Computed values of volume per atom and formation energy for crystals that contain lead

The following table contains volume per atom and formation energy for 12 crystals that contain lead. The values were calculated with Quantum ESPRESSO at the PBEsol level. The mean atomic mass is not a result of the calculations but follows directly from the formula.

| crystal | volume per atom (Å³) | formation energy (eV/atom) | mean atomic mass (u) |
|---|---|---|---|
| SrHfTiPbO6 (F-43m) | 12.84 | −2.92 | 61.7 |
| HfPbO3 (cubic perovskite) | 13.84 | −2.60 | 86.7 |
| ZrTiPb2O6 (I4mm) | 13.28 | −2.45 | 64.9 |
| LaPb2PO6 (Fm-3m) | 13.21 | −2.02 | 68.0 |
| CsPbCl3 (Pnma) | 32.39 | −1.57 | 89.3 |
| Pb2SeS (P4/nmm) | 27.02 | −0.54 | 131.4 |
| SnPb7Se4S4 (Cmmm) | 26.76 | −0.53 | 125.8 |
| CdPb3Te4 (R-3m) | 31.60 | −0.34 | 155.6 |
| MnPbAsP (P3m1) | 20.21 | 0.15 | 92.0 |
| AlPb3 (Cu3Au type) | 27.49 | 0.16 | 162.1 |
| Ge5Pb3 (P3m1) | 28.18 | 0.25 | 123.1 |
| Au2PbCO (Amm2) | 16.81 | 0.46 | 125.8 |

Where the volume per atom is larger, the mean atomic mass is, as a rule, higher too. An exception is formed by CsPbCl3 and Pb2SeS: the volume per atom of CsPbCl3 (32.39 Å³) is larger than that of Pb2SeS (27.02 Å³), yet its mean atomic mass (89.3 u) is lower than that of Pb2SeS (131.4 u). Averaged over the 5 crystals that contain oxygen, the volume per atom is 14.00 Å³. For the other crystals the average is 27.66 Å³.